Properties of crystals that contain potassium: longitudinal speed of sound, Debye temperature and volume per atom

In the following table, 8 crystals that contain potassium are compared by their longitudinal speed of sound, Debye temperature and volume per atom, as calculated with SevenNet-0+D3(BJ) in SevenNet.

<table>
<tr><th>crystal</th><th>structure</th><th>longitudinal speed of sound (km/s)</th><th>elastic Debye temperature (K)</th><th>volume per atom (Å³)</th></tr>
<tr><td>Rb3KNi2O4</td><td>Amm2</td><td>3.5</td><td>218.32</td><td>21.794</td></tr>
<tr><td>RbK3Ni2O4</td><td>Amm2</td><td>3.9</td><td>255.58</td><td>20.466</td></tr>
<tr><td>K2NiO2</td><td>I4/mmm</td><td>4.1</td><td>267.47</td><td>19.723</td></tr>
<tr><td>K3NaSe2O8</td><td>P-3m1</td><td>4.3</td><td>319.23</td><td>16.162</td></tr>
<tr><td>KTaO3</td><td>R-3</td><td>4.5</td><td>309.86</td><td>15.273</td></tr>
<tr><td>KTaO3</td><td>Cmmm</td><td>5.7</td><td>429.04</td><td>13.552</td></tr>
<tr><td>RbK2Nb3O9</td><td>P3m1</td><td>5.7</td><td>350.29</td><td>13.523</td></tr>
<tr><td>K2BaMgP2O8</td><td>P-3m1</td><td>6.1</td><td>478.20</td><td>13.263</td></tr>
</table>

There is a general tendency for the volume per atom to be smaller when the longitudinal speed of sound is higher. A mean volume per atom of 20.661 Å³ is found for the 3 crystals that contain nickel, against 14.355 Å³ for all others in the table.